**Crystals of space group Cm that contain nitrogen and their calculated formation energy and shear modulus**

UPET calculations at the PET-MAD-S 1.6 level were carried out for 9 crystals of space group Cm that contain nitrogen, and the resulting formation energy and shear modulus are tabulated below.

```
crystal        formation energy (eV/atom)  shear modulus (GPa)
YSc4Al2InN8                        -1.513                   50
Ta2Nb3N5                           -1.370                  213
Y3ScGaInN6                         -1.351                   52
NaLiSi4N6                          -1.279                  122
Ta2Nb3CN4                          -1.201                  208
Al3Ga2InN6                         -1.024                  107
Zr2WMo3N6                          -0.847                  142
AlGa3PN3                           -0.599                   85
Al2GaIn3As3N3                      -0.349                   43
```

Among the crystals listed, Al2GaIn3As3N3 has the highest formation energy, at -0.349 eV/atom, and YSc4Al2InN8 the lowest, at -1.513 eV/atom. No clear relation between the formation energy and the shear modulus is apparent in this table. For the 4 crystals that contain gallium, the formation energy averages -0.831 eV/atom, whereas the remaining crystals average -1.242 eV/atom.